For 8 point defects in crystals that contain arsenic we now have density of states near the Fermi level, change in volume per atom and distance to the site's neighbours, calculated at the r2SCAN level in VASP. They are all in the table.

```
crystal,crystal structure,defect,DOS within 0.4 eV of the Fermi level (states/eV per atom),change in volume (%),mean distance to neighbours (Å)
PdAs2,Pa-3,"Au-doped, cell of 24 atoms",0.24,1.2,2.583
Hf2SiAs3,P-4m2,"Pb-doped, cell of 24 atoms",0.29,2.6,2.801
AlGaAsN,R3m,"Te-doped, cell of 28 atoms",0.08,3.0,2.563
In3AsP2,I4/mmm,"Al-doped, cell of 30 atoms",0.44,-1.4,2.622
Ga4BiAs3,Pmm2,16.7% Si,0.14,-1.0,2.398
BaPd2As2,P4/mmm,16.7% K,0.54,-0.5,3.550
ZnSnAs2,R3m,"C-doped, cell of 28 atoms",0.16,-3.9,2.041
Na5Cd2As3,I4/mmm,20% Ba,0.26,13.3,3.409
```

The distance to the site's neighbours runs from 2.041 Å for C-doped ZnSnAs2 up to 3.550 Å for BaPd2As2 with 16.7% K. Density of states near the Fermi level and distance to the site's neighbours tend to go up together here: where the density of states near the Fermi level is higher, the distance to the site's neighbours is mostly larger as well. Al-doped In3AsP2 and Na5Cd2As3 with 20% Ba don't fit this. The density of states near the Fermi level of Al-doped In3AsP2 is higher (0.44 states/eV per atom vs. 0.26 states/eV per atom), but its distance to the site's neighbours of 2.622 Å is smaller than the 3.409 Å of Na5Cd2As3 with 20% Ba.